## Crystals that contain niobium: calculated band gap and effective hole mass

For 8 crystals that contain niobium, the band gap and effective hole mass were calculated in VASP 6.6.1 at the revTPSS level and are listed below. Prior to the calculations, each structure was relaxed with r2SCAN.

| crystal | structure | band gap (eV) | hole mass (mₑ) |
|---|---|---|---|
| TaNbAl2O8 | Cm | 3.795 | 2.71 |
| Ba3SrNb2O9 | P6_3/mmc | 3.554 | 2.48 |
| Ba3Nb2PbO9 | P6_3/mmc | 2.718 | 0.90 |
| Nb2O5 | Pbam | 2.711 | 4.04 |
| ScNbO4 | I-4m2 | 2.077 | 2.39 |
| YNbO4 | I-4m2 | 1.895 | 2.88 |
| NbAlO4 | I-4m2 | 1.737 | 2.57 |
| Ba2ScNbO6 | P4/mmm | 0.530 | 1.58 |

There is no evident trend linking band gap to effective hole mass in the data below. Splitting the table, the 3 crystals that contain barium average 1.65 mₑ in effective hole mass, while the remaining ones average 2.92 mₑ. Effective hole mass ranges from 0.90 mₑ for Ba3Nb2PbO9 up to 4.04 mₑ for Nb2O5.